Lattice parameter c and mean nearest-neighbour distance of crystals of space group Imm2 that contain nitrogen

The table lists the lattice parameter c and mean nearest-neighbour distance of 16 crystals of space group Imm2 that contain nitrogen, all calculated with PBE+D3(BJ) in VASP 6.6.1.

| crystal | c (Å) | mean nearest-neighbour distance (Å) |
|---|---|---|
| Ga4AsPN2 | 6.40 | 2.114 |
| Al4AsPN2 | 6.44 | 2.102 |
| InB3As2N2 | 5.57 | 1.780 |
| AgS2N | 5.21 | 1.777 |
| GaB3As2N2 | 5.00 | 1.769 |
| AlB3As2N2 | 4.91 | 1.767 |
| In3B5N8 | 4.91 | 1.636 |
| Sc3B5N8 | 4.79 | 1.607 |
| InB7PN7 | 4.84 | 1.575 |
| B4AsN3 | 4.83 | 1.533 |
| AlB7PN7 | 4.79 | 1.513 |
| B4PN3 | 4.73 | 1.513 |
| B7SbN8 | 4.78 | 1.508 |
| InB7N8 | 4.73 | 1.503 |
| ScB7N8 | 4.68 | 1.497 |
| AlB7N8 | 4.53 | 1.477 |

At the top of the range in mean nearest-neighbour distance stands Ga4AsPN2 with 2.114 Å. At the bottom stands AlB7N8 with 1.477 Å. The table shows a tendency for the lattice parameter c to increase along with the mean nearest-neighbour distance. Sc3B5N8 and B4AsN3 run against this trend: Sc3B5N8 has the larger mean nearest-neighbour distance (1.607 Å against 1.533 Å), yet its lattice parameter c is smaller, 4.79 Å against 4.83 Å. Replacing one element by the next in its group raises the mean nearest-neighbour distance each time: AlB3As2N2 1.767 Å, GaB3As2N2 1.769 Å, InB3As2N2 1.780 Å.